# Table of minimum direct gap and electron affinity for films with (100) faces

This entry gives minimum direct gap and electron affinity for 8 films with (100) faces. The values come from optB88-vdW calculations in SIESTA 5.4.2. Relaxation of the structures was done earlier, with PBE.

| crystal | crystal structure | film | minimum direct gap (eV) | electron affinity (eV) |
|---|---|---|---|---|
| SrCaH4(100) | Pmn2_1 | 3.7 Å | 3.55 | 1.602 |
| HfO2(100) | P4_2/nmc | 7.2 Å | 3.83 | 2.376 |
| BaLaGaO4(100) | I4mm | 9.9 Å | 1.96 | 2.433 |
| Si2CN4(100) | Aea2 | 8.3 Å | 3.68 | 3.093 |
| Cd5TeSe4(100) | I-4m2 | 4.5 Å | 1.79 | 3.790 |
| In2SbAs(100) | P-4m2 | 11.4 Å | 0.38 | 4.277 |
| SiGeO4(100) | Cmmm | 9.2 Å | 2.09 | 5.861 |
| HfGeO4(100) | Cmmm | 6.6 Å | 1.40 | 6.809 |

The minimum direct gap mostly runs against the electron affinity. A larger electron affinity tends to mean a smaller minimum direct gap. Compare SiGeO4(100) with Cd5TeSe4(100). SiGeO4(100) has the larger electron affinity (5.861 eV against 3.790 eV), but its minimum direct gap is larger (2.09 eV against 1.79 eV). The minimum direct gap of HfO2(100) is 3.83 eV, the largest here. The minimum direct gap of In2SbAs(100) is 0.38 eV, the smallest here.